The table below lists the distance to the site's neighbours and change in volume per atom of 6 point defects in crystals that contain tellurium, calculated with AM05 in SIESTA.

| crystal | crystal structure | defect | mean distance to neighbours (Å) | change in volume (%) |
|---|---|---|---|---|
| AgPTeS | Cc | 25% As | 2.40 | -5.190 |
| PbTe | rock salt | Ru-doped, cell of 32 atoms | 2.73 | -1.897 |
| Pb3TeSe2 | P-3m1 | 8.33% Ga, −1.5% biaxial strain in the (0001) plane | 3.01 | -1.145 |
| NbAu3Te4 | P-43m | Pb-doped, cell of 32 atoms | 3.03 | 6.251 |
| Pb8Te7Se | C2/m | 6.25% Sb | 3.13 | -0.511 |
| Rb2TeBr6 | Fm-3m | K-doped, cell of 36 atoms | 3.78 | -0.364 |

Among these crystals, the largest distance to the site's neighbours belongs to K-doped Rb2TeBr6, at 3.78 Å, and the smallest to AgPTeS with 25% As, at 2.40 Å. Crystals with a larger distance to the site's neighbours mostly have a larger change in volume per atom as well. Compared with Pb-doped NbAu3Te4, Pb8Te7Se with 6.25% Sb has the larger distance to the site's neighbours (3.13 Å against 3.03 Å), but its change in volume per atom, -0.511 %, is smaller than the 6.251 % of Pb-doped NbAu3Te4. Pb3TeSe2 with 8.33% Ga and Pb-doped NbAu3Te4 have nearly the same distance to the site's neighbours (3.01 Å and 3.03 Å) but clearly different values of change in volume per atom (-1.145 % and 6.251 %).